Minimum direct gaps across a set of crystals that contain indium

The table below gives the minimum direct gaps of 14 crystals that contain indium, calculated with B3LYP in PySCF. Before these calculations, the structures had been relaxed with PBEsol, which is not the method used for the values here. The mean atomic mass in the table is not a calculated result. It follows directly from the chemical formula.

```
crystal     structure  minimum direct gap (eV)  mean atomic mass (u)
Al3InP4         P-43m                    3.153                  40.0
InBN2           P-4m2                    2.456                  38.4
AlIn2As3         P3m1                    1.301                  80.2
InAlSb2         P-4m2                    1.635                  96.3
Ga2InAs3         P3m1                    0.808                  79.8
AlInP2           P3m1                    2.864                  50.9
AlGaIn2As4      P-42m                    1.417                  78.3
AlGaIn2Sb4      P-42m                    1.160                 101.7
AlIn3P4         I-42m                    2.384                  61.9
ScAl2InN4        P4mm                    2.350                  33.7
InP          wurtzite                    1.790                  72.9
AlGaIn2N4       P-42m                    2.304                  47.8
ScInN2          P-4m2                    3.379                  46.9
GaInN2          P-4m2                    1.695                  53.1
```

The minimum direct gap runs from 0.808 eV for Ga2InAs3 up to 3.379 eV for ScInN2. Compare mean atomic mass and minimum direct gap and you find that the higher the mean atomic mass, the smaller the minimum direct gap, in most but not all cases. AlInP2 and ScAl2InN4 run against this: AlInP2 has the higher mean atomic mass (50.9 u against 33.7 u), yet its minimum direct gap is larger (2.864 eV against 2.350 eV).